Calculated bulk moduli of crystals with the cubic perovskite structure

The table lists the bulk moduli of 12 crystals with the cubic perovskite structure, as calculated with PBEsol+D3(BJ) in the unnamed plane-wave code. It should be kept in mind that the mean atomic mass is given by the formula alone.

```
crystal  mean atomic mass (u)  bulk modulus (GPa)
CsHgBr3                 114.6                  32
SrVO3                    37.3                 210
KNiF3                    31.0                  90
CsPbI3                  144.2                  20
CsHgCl3                  88.0                  38
CsPbF3                   79.4                  47
CsSnI3                  126.5                  20
KMgF3                    24.1                  77
RbMnF3                   39.5                  73
KZnF3                    32.3                  84
RbZnF3                   41.6                  84
CsCaF3                   46.0                  57
```

For the 6 entries that contain caesium, the mean bulk modulus comes to 36 GPa. The other entries give a mean of 103 GPa. Where the mean atomic mass is higher, the bulk modulus is mostly lower. An exception is found in SrVO3 and KMgF3: the mean atomic mass of SrVO3 is higher (37.3 u against 24.1 u), yet its bulk modulus is higher (210 GPa against 77 GPa).